Below are the calculated lattice parameter b, formation energy, Young's modulus and minimum optical phonon frequency of 9 crystals of space group Pmmm that contain copper. The calculations used PET-OMAD-S as implemented in UPET 0.3.1.

```
crystal,b (Å),formation energy (eV/atom),Young's modulus (GPa),min. optical phonon at Γ (cm⁻¹)
Li3Cu3AsN,4.598,0.10,40.8,-242
ZnGaCu,4.158,-0.01,90.5,56
GaCdCu,4.112,0.01,79.6,52
AlGaCu,4.060,-0.01,94.5,65
Ta2AlCu,4.024,-0.07,155.0,69
Al5Cu,3.864,-0.02,81.8,98
Ti2AlCu,3.860,-0.23,106.3,156
TiTaCu2,3.786,0.01,140.6,98
Cu3TeC,3.783,0.52,78.0,57
```

Crystals with a higher formation energy tend to have a lower Young's modulus, though not in every case. The tendency does not hold for TiTaCu2 and Al5Cu. Although the formation energy of TiTaCu2 is higher (0.01 eV/atom compared with -0.02 eV/atom), its Young's modulus of 140.6 GPa is higher than the 81.8 GPa of Al5Cu. Separating the table into crystals that contain aluminium and those that do not gives mean formation energies of -0.08 eV/atom for the 4 in the first group and 0.13 eV/atom for the rest.

The phonon frequencies are tabulated below. Negative values in the table represent imaginary frequencies, so a structure that shows them is not stable as given.